The formation energy and minimum optical phonon frequency given here for 19 crystals of three elements are computed values. They come from MACE-MPA-0 calculations carried out with MACE.

| crystal | formation energy (eV/atom) | min. optical phonon at Γ (cm⁻¹) |
|---|---|---|
| TaNb3O8 (C2/m) | -2.6461 | -166 |
| Si3SnO8 (Immm) | -2.4232 | 27 |
| Mg5CuO6 (P2/m) | -2.4224 | 90 |
| Si2CO6 (C222) | -2.2179 | -158 |
| ZrHf3N4 (C2/m) | -1.8060 | 89 |
| KLi7O4 (P-43m) | -1.6126 | -82 |
| BaLaBi (I4/mmm) | -0.7809 | 42 |
| Ni7PtSi8 (Cm) | -0.5215 | 76 |
| Ta2VSi6 (C222) | -0.4691 | 132 |
| Mg2InPd (F-43m) | -0.3565 | 81 |
| TiAlCo4 (F-43m) | -0.3102 | 47 |
| MnCoGe2 (C2/m) | -0.1798 | 77 |
| GaIn4Sb5 (Imm2) | -0.1239 | 36 |
| TiTaRu4 (F-43m) | -0.1120 | -68 |
| MoSi4C5 (P3m1) | -0.1085 | 99 |
| WSiGe (Fdd2) | -0.0674 | 100 |
| GeSnSe4 (Cmmm) | -0.0412 | -58 |
| Ni3Cu2Sn2 (C2/m) | 0.0827 | 40 |
| InNi4Ag (P-6m2) | 0.1835 | -79 |

Knowing the minimum optical phonon frequency of a crystal in this table does not help predict its formation energy. The formation energy of InNi4Ag is the highest in this set, at 0.1835 eV/atom. At the other end, TaNb3O8 has a formation energy of -2.6461 eV/atom. The 5 crystals that contain oxygen have a mean formation energy of -2.2644 eV/atom. For the others, the mean is -0.3293 eV/atom.

Imaginary phonon frequencies appear in the table as negative values. A structure with at least one of them is not stable in this form.